### The mean nearest-neighbour distance, density and formation energy of crystals of space group Imm2 that contain arsenic from calculation

This table holds calculated mean nearest-neighbour distance, density and formation energy for 10 crystals of space group Imm2 that contain arsenic. The calculations used PBEsol and were run in VASP. I did not calculate the mean atomic mass. It comes directly from the chemical formula.

| crystal | mean nearest-neighbour distance (Å) | density (g/cm³) | formation energy (eV/atom) | mean atomic mass (u) |
|---|---|---|---|---|
| In3AsN2 | 2.2400 | 6.54 | 0.033 | 75 |
| GaSb2As3 | 2.6218 | 6.37 | 0.006 | 90 |
| Al4In4Bi4AsP3 | 2.5513 | 5.71 | −0.057 | 98 |
| In5AsP3N | 2.4566 | 5.33 | −0.080 | 76 |
| In7As3P3N | 2.5049 | 5.43 | −0.100 | 81 |
| B7As2P3N2 | 1.8570 | 3.96 | −0.149 | 25 |
| La2GaNi2As | 2.6279 | 7.34 | −0.802 | 90 |
| La2GaPd2As | 2.7102 | 7.87 | −1.017 | 106 |
| LaYRh2As2 | 2.6311 | 7.90 | −1.109 | 97 |
| La2GaPt2As | 2.7076 | 10.06 | −1.140 | 135 |

Crystals with a higher density mostly have a larger mean nearest-neighbour distance as well. An exception to this is In3AsN2. Its density (6.54 g/cm³) is higher than that of Al4In4Bi4AsP3 (5.71 g/cm³), yet its mean nearest-neighbour distance (2.2400 Å) is smaller than the 2.5513 Å of Al4In4Bi4AsP3.

For the crystals that contain lanthanum, 4 in all, the mean density comes to 8.29 g/cm³, against 5.56 g/cm³ for the remaining ones. Along La2GaNi2As 7.34 g/cm³, La2GaPd2As 7.87 g/cm³, La2GaPt2As 10.06 g/cm³, where one element moves down its group, the density rises step by step.